The table lists defect formation energy, outward shift of the neighbours and maximum shift of a host atom for 8 oxygen vacancies, calculated at the PET-OMAD-S level with UPET 0.3.1.

<table>
<tr><th>crystal</th><th>crystal structure</th><th>defect</th><th>defect formation energy (eV)</th><th>mean outward shift of neighbours (Å)</th><th>max. shift of a host atom (Å)</th></tr>
<tr><td>ZrO2</td><td>P2_1/c</td><td>O vacancy (3-fold site), cell of 23 atoms</td><td>1.3</td><td>0.0</td><td>0.20</td></tr>
<tr><td>Ta2O5</td><td>Cmmm</td><td>O vacancy (site 1 of 3), cell of 27 atoms</td><td>2.1</td><td>0.0</td><td>0.14</td></tr>
<tr><td>HfO2</td><td>Pca2_1</td><td>O vacancy (4-fold site), cell of 23 atoms</td><td>1.4</td><td>0.0</td><td>0.08</td></tr>
<tr><td>IrO2</td><td>P4_2/mnm</td><td>O vacancy, cell of 23 atoms</td><td>2.4</td><td>−0.1</td><td>0.17</td></tr>
<tr><td>CuO</td><td>P4_2/mmc</td><td>O vacancy, cell of 31 atoms</td><td>0.7</td><td>−0.1</td><td>0.14</td></tr>
<tr><td>SnO2</td><td>P3_221</td><td>O vacancy, cell of 26 atoms</td><td>0.2</td><td>−0.3</td><td>0.35</td></tr>
<tr><td>SiO2</td><td>P6_322</td><td>O vacancy (site 1 of 2), cell of 35 atoms</td><td>0.9</td><td>−0.3</td><td>0.65</td></tr>
<tr><td>Ag2O</td><td>Pn-3m</td><td>O vacancy, cell of 47 atoms</td><td>0.4</td><td>−0.4</td><td>0.36</td></tr>
</table>

The defect formation energies span 0.2 eV (the O vacancy in SnO2) to 2.4 eV (the O vacancy in IrO2). A larger outward shift of the neighbours generally goes with a higher defect formation energy across these crystals. The tendency does not hold for the O vacancy in ZrO2 and the O vacancy in IrO2. With a larger outward shift of the neighbours (0.0 Å against −0.1 Å), the O vacancy in ZrO2 still has a lower defect formation energy (1.3 eV against 2.4 eV). Only neutral defects are considered. The pure elements serve as the source and sink for added or removed atoms.